### Crystals that contain selenium, calculated band gap, density and elastic constant C44

The table below lists the band gap, density and elastic constant C44 of 7 crystals that contain selenium, as calculated with rev-vdW-DF2 in CP2K 2026.2.

\begin{tabular}{lrrrr}
\hline
crystal & structure & band gap (eV) & density (g/cm³) & C44 (GPa) \\
\hline
K3BaSe2Br & P4/mmm & 0.60 & 2.849 & 5.21 \\
SiSeS & P3m1 & 0.61 & 3.851 & 10.81 \\
WSeS & P-3m1 & 0.80 & 8.363 & 15.11 \\
TiSe2 & CdI2 type & 0.00 & 5.236 & 15.54 \\
ReSeS & P-6m2 & 0.00 & 8.720 & 17.99 \\
Cd2Bi2Se5 & P-3m1 & 0.24 & 7.104 & 24.12 \\
Sb2Se3 & R-3m & 0.00 & 5.740 & 26.99 \\
\hline
\end{tabular}

Of the crystals listed, Sb2Se3 has the highest elastic constant C44, at 26.99 GPa, and K3BaSe2Br the lowest, at 5.21 GPa. For most entries, a higher elastic constant C44 is accompanied by a smaller band gap. This does not hold for WSeS and K3BaSe2Br. The elastic constant C44 of WSeS is higher (15.11 GPa against 5.21 GPa), but its band gap is larger (0.80 eV against 0.60 eV). The tendency is also not followed by Cd2Bi2Se5 and TiSe2. For Cd2Bi2Se5, the elastic constant C44 (24.12 GPa) is higher than for TiSe2 (15.54 GPa), but the band gap (0.24 eV) is larger than for TiSe2 (0.00 eV).